### Crystals of space group P2: band gap, volume per atom and formation energy

Calculated values of band gap, volume per atom and formation energy are given for 12 crystals of space group P2. The calculations used r2SCAN in VASP 6.6.1.

| crystal | band gap (eV) | volume per atom (Å³) | formation energy (eV/atom) |
|---|---|---|---|
| GeSn3Pb4 | 0.0 | 36.8 | 0.145 |
| AgAu2PdSn16 | 0.0 | 25.3 | 0.012 |
| Cu5Au5Sn2 | 0.0 | 15.9 | -0.011 |
| In7Cu2Ag2Au | 0.0 | 20.5 | -0.016 |
| ZrWSi4 | 0.0 | 14.8 | -0.356 |
| AlGa2InP2N2 | 0.0 | 16.4 | -0.397 |
| ZrTiSi2Ge2 | 0.0 | 16.2 | -0.456 |
| ZrTaNbSi6 | 0.0 | 15.1 | -0.494 |
| HfTiNb2Si8 | 0.0 | 14.8 | -0.501 |
| TiTaNbSi6 | 0.0 | 14.3 | -0.512 |
| ZrHfCoNi3Si4 | 0.0 | 13.4 | -0.798 |
| ZrHf2SiO8 | 4.2 | 12.5 | -3.501 |

On the whole, the formation energy rises with the volume per atom. AlGa2InP2N2 and Cu5Au5Sn2 run against this: AlGa2InP2N2 has the larger volume per atom (16.4 Å³ against 15.9 Å³), yet its formation energy is lower, -0.397 eV/atom against -0.011 eV/atom. Averaged over the 3 crystals that contain tin, the volume per atom is 26.0 Å³. The remaining crystals average 15.3 Å³.